The table that follows gives calculated values of work function and mean nearest-neighbour distance for 10 films with (0001) faces. All calculations were run in GPAW 26.7.0 with PBEsol.

| crystal | crystal structure | film | work function (eV) | mean nearest-neighbour distance (Å) |
|---|---|---|---|---|
| Al2Cu2Ir(0001) | – | 10 Å, Ir at the surface | 4.8 | 2.421 |
| Rh3Si2(0001) | P-3m1 | 20.2 Å | 4.8 | 2.399 |
| Mn3Sn(0001) | P6_3/mmc | 6.4 Å | 4.6 | 2.534 |
| NbGe2(0001) | P6_222 | 4.5 Å | 4.4 | 2.614 |
| Te(0001) | P3_121 | 9.9 Å | 4.4 | 2.797 |
| Ti3Al(0001) | P6_3/mmc | 4.6 Å | 4.3 | 2.635 |
| W4Mo(0001) | R-3m | 9.1 Å | 4.3 | 2.574 |
| Al(0001) | hcp | 11.7 Å | 4.2 | 2.844 |
| TiTa2(0001) | P-3m1 | 14.1 Å | 3.9 | 2.703 |
| Pb(0001) | – | 12 Å, Pb at the surface | 3.8 | 3.382 |

A larger mean nearest-neighbour distance generally goes along with a smaller work function in this table. A comparison of Te(0001) with Ti3Al(0001) runs the other way. With 2.797 Å against 2.635 Å, the mean nearest-neighbour distance of Te(0001) is larger, while its work function, 4.4 eV against 4.3 eV, is larger.